Crystals of space group C222 that contain boron: volume per atom and band gap

Calculations with r2SCAN in VASP 6.6.1 gave the volume per atom and band gap shown here. The set covers 6 crystals of space group C222 that contain boron. Mean atomic mass is a property of the formula, not an output of the calculations.

```
crystal      volume per atom (Å³)  mean atomic mass (u)  band gap (eV)
Al2B4PN5                     8.33                  16.5           2.51
Y2FeCo3B4                   11.89                  45.4           0.00
Al2B4P5N                    13.01                  22.2           0.65
Ga4B2SbAsP4                 18.71                  51.8           0.38
InBSb2                      22.67                  92.3           0.00
AlIn4BBi4P2                 29.75                 116.2           0.00
```

A higher mean atomic mass usually goes with a smaller band gap in this table. Not all pairs follow the trend. Ga4B2SbAsP4 has a higher mean atomic mass than Y2FeCo3B4 (51.8 u vs. 45.4 u). Its band gap is larger, though: 0.38 eV vs. 0.00 eV.